For 15 aluminium vacancies in crystals that contain aluminium, maximum shift of a host atom, defect formation energy and outward shift of the neighbours were calculated with PET-OMAD-S in UPET and are tabulated below.

```
crystal      crystal structure                                                                                          defect  max. shift of a host atom (Å)  defect formation energy (eV)  mean outward shift of neighbours (Å)
ScAlN2                    C2/m                                                      Al vacancy (site 2 of 2), cell of 23 atoms                          0.201                           8.0                                 0.148
Nb6AlSb                   Pm-3                                                                    Al vacancy, cell of 31 atoms                          0.016                           4.0                                 0.000
Al4Ga2As5P                P3m1                                                      Al vacancy (site 4 of 4), cell of 35 atoms                          0.237                           3.9                                -0.220
Al2SbAs                    R3m  Al vacancy (next to 3 As and 1 Sb), +1.5% biaxial strain in the (0001) plane, cell of 51 atoms                          0.659                           2.9                                -0.222
Nb3AlC2               P6_3/mmc                                                                    Al vacancy, cell of 47 atoms                          0.074                           2.6                                -0.014
HfNbAlC                  P-3m1                                                                    Al vacancy, cell of 31 atoms                          0.066                           2.6                                -0.011
TiTa2NbAl12               Pmmm                                                      Al vacancy (site 5 of 6), cell of 31 atoms                          0.048                           2.0                                -0.025
TiTaAl6                   Cmmm                                                      Al vacancy (site 3 of 3), cell of 31 atoms                          0.038                           2.0                                -0.015
TaNbAl6                   Cmmm            Al vacancy (site 1 of 3), −0.75% biaxial strain in the (010) plane, cell of 31 atoms                          0.051                           1.9                                -0.026
Ti2Al12WMo              I4/mmm                                            Al vacancy (next to 8 Al and 4 Ti), cell of 31 atoms                          0.032                           1.8                                -0.013
Ti2TaAl5                P4/mmm                                            Al vacancy (next to 8 Al and 4 Ti), cell of 31 atoms                          0.038                           1.8                                -0.007
AlRe2B2                   Cmmm                                                                    Al vacancy, cell of 24 atoms                          0.053                           1.3                                -0.008
AlGaAsN                    R3m                                                                    Al vacancy, cell of 27 atoms                          0.530                           1.2                                 0.524
Al4Cu                     Immm                                           Al vacancy (next to 11 Al and 1 Cu), cell of 34 atoms                          0.123                           0.5                                -0.055
CaAlAs                    P3m1                                                                    Al vacancy, cell of 26 atoms                          0.659                           0.1                                -0.192
```

The highest defect formation energy belongs to the Al vacancy in ScAlN2 (8.0 eV), the lowest to the Al vacancy in CaAlAs (0.1 eV). Across these crystals, the maximum shift of a host atom says little about the defect formation energy. Defect energies are for neutral defects, with atoms exchanged with the pure elements.